Crystals of space group I4/mmm and their elastic constant C44, shear modulus and density

For this table we took 8 crystals of space group I4/mmm and ran SevenNet-l3i5 calculations in SevenNet to get their elastic constant C44, shear modulus and density. Mean atomic mass was taken straight from the formula rather than from the calculations.

| crystal | C44 (GPa) | shear modulus (GPa) | density (g/cm³) | mean atomic mass (u) |
|---|---|---|---|---|
| BaYAs | 13.80 | 22.3 | 5.697 | 100.4 |
| K2Na2I2O | 5.26 | 7.1 | 2.885 | 56.3 |
| Na4ZnTe2Cl2 | 7.04 | 10.0 | 3.220 | 53.7 |
| Sr2AgO4 | 36.72 | 43.4 | 5.433 | 49.6 |
| YSc2InN4 | 105.42 | 99.1 | 5.655 | 43.7 |
| YSc2GaN4 | 114.31 | 110.4 | 5.245 | 38.1 |
| YSc2N3 | 125.58 | 122.3 | 4.801 | 36.8 |
| YSc2AlN4 | 124.48 | 120.3 | 4.619 | 32.7 |

Looking down the shear modulus column, YSc2N3 came out on top with 122.3 GPa, while K2Na2I2O was at the other end with 7.1 GPa. The ranking by shear modulus matched the ranking by elastic constant C44 exactly. The 4 crystals that contain scandium had a mean shear modulus of 113.0 GPa, compared with 20.7 GPa for the others.